These are my PBEsol results from VASP 6.6.1 for 13 crystals that contain indium, listing the Poisson's ratio, density of states near the Fermi level and elastic constant C13 of each.

| crystal | structure | Poisson's ratio | DOS within 0.2 eV of the Fermi level (states/eV per atom) | C13 (GPa) |
|---|---|---|---|---|
| AlIn2Sb2As | P3m1 | 0.29 | 0.05 | 28 |
| SrIn2H2 | P-3m1 | 0.21 | 0.06 | 17 |
| AlIn2AsN2 | I-4m2 | 0.38 | 0.12 | 97 |
| In2BSb3 | I-4m2 | 0.32 | 0.14 | 42 |
| Li3In2 | R-3m | 0.22 | 0.21 | 7 |
| In3NiCu | P3m1 | 0.31 | 0.22 | 56 |
| Li2InPTe | P4/mmm | 0.29 | 0.25 | 8 |
| SrMg2InSn | I4mm | 0.23 | 0.26 | 24 |
| LiInPt2 | P4/mmm | 0.32 | 0.30 | 125 |
| InBSbP | P3m1 | 0.25 | 0.36 | 30 |
| Ga2InSb2As | I-4m2 | 0.28 | 0.39 | 39 |
| In2CoNi | P4/mmm | 0.33 | 0.51 | 124 |
| SrMg2AlIn | I4mm | 0.36 | 0.55 | 33 |

I get the highest elastic constant C13 for LiInPt2, 125 GPa, and the lowest elastic constant C13 for Li3In2, 7 GPa. Crystals with a higher elastic constant C13 mostly have a higher Poisson's ratio as well, though not in every case. It doesn't hold for every pair. For In3NiCu I get an elastic constant C13 of 56 GPa and a Poisson's ratio of 0.31, for SrMg2AlIn an elastic constant C13 of 33 GPa and a Poisson's ratio of 0.36, so In3NiCu has the higher elastic constant C13 but its Poisson's ratio is lower. A further case is InBSbP against Li2InPTe. Although InBSbP has the higher elastic constant C13 (30 GPa vs. 8 GPa), the Poisson's ratio of InBSbP is lower than that of Li2InPTe, 0.25 vs. 0.29.